Below are 9 crystals with the rock-salt structure that contain carbon with their maximum zone-centre phonon frequency without LO shift, lattice parameter a, formation energy and density, calculated with PET-OMat-S using UPET.

| crystal | max. phonon at Γ, no LO shift (cm⁻¹) | a (Å) | formation energy (eV/atom) | density (g/cm³) |
|---|---|---|---|---|
| ZrC | 359.72 | 4.7096 | -0.92 | 6.56 |
| TiC | 465.56 | 4.3374 | -0.87 | 4.87 |
| VC | 562.25 | 4.1611 | -0.48 | 5.80 |
| SiC | 416.74 | 4.0599 | 0.49 | 3.98 |
| NbC | 476.20 | 4.5046 | -0.52 | 7.62 |
| InC | 369.48 | 4.8131 | 1.44 | 7.56 |
| SnC | 249.91 | 4.7881 | 1.23 | 7.91 |
| MoC | 359.47 | 4.3674 | 0.11 | 8.61 |
| HfC | 367.90 | 4.6444 | -1.01 | 12.63 |

The range of formation energy runs from -1.01 eV/atom for HfC up to 1.44 eV/atom for InC. Knowing the maximum zone-centre phonon frequency without LO shift of a crystal in this table says little about its formation energy.